Effective electron mass and minimum direct gap of sheets that contain indium

15 sheets that contain indium. Columns: effective electron mass and minimum direct gap. Values calculated with PBEsol, run in GPAW 26.7.0.

```
crystal        electron mass (mₑ)  minimum direct gap (eV)
In2SbI                      0.086                    1.082
InBr3                       0.579                    3.075
In4TeSeS2                   0.204                    1.182
In2SbF                      0.042                    0.680
In4Se3S                     0.193                    1.821
AlGaIn2Te2Se2               0.183                    1.190
BaIn2Te4                    0.309                    0.772
In2S3                       0.254                    1.804
InCl3                       0.752                    4.000
In2SbBr                     0.441                    1.367
InI3                        1.082                    1.973
GaIn2Sb3S9                  0.181                    1.221
In2Sb2Te2SeS3               0.555                    1.260
In2SbCl                     0.270                    1.280
InGe2SbS5                   0.221                    0.758
```

The largest effective electron mass belongs to InI3 (1.082 mₑ) and the smallest to In2SbF (0.042 mₑ). Crystals with a larger minimum direct gap mostly have a larger effective electron mass as well. Exception: In4Se3S has the larger minimum direct gap (1.821 eV vs 0.772 eV for BaIn2Te4), but its effective electron mass is smaller (0.193 mₑ vs 0.309 mₑ).